The table lists maximum atomic spin moment and density of states near the Fermi level for 8 crystals that contain ruthenium, calculated with MS2 in VASP.

| crystal | structure | max. spin moment of an atom (μB) | DOS within 0.2 eV of the Fermi level (states/eV per atom) |
|---|---|---|---|
| SrRuO3 | cubic perovskite | 1.37 | 0.2 |
| TaRuPb2O6 | P4/mmm | 0.76 | 0.2 |
| CoRuSiGe | P4mm | 1.00 | 0.2 |
| BaRuO3 | cubic perovskite | 1.34 | 0.3 |
| SrRuS3 | cubic perovskite | 1.51 | 0.6 |
| CdNi2Ru | Heusler | 1.34 | 0.9 |
| GaNi2Ru | Heusler | 1.13 | 0.9 |
| AgRu | P4/mmm | 1.15 | 1.0 |

The maximum atomic spin moment is largest for SrRuS3 (1.51 μB) and smallest for TaRuPb2O6 (0.76 μB). A plot of maximum atomic spin moment against density of states near the Fermi level for these crystals would show scatter rather than a trend.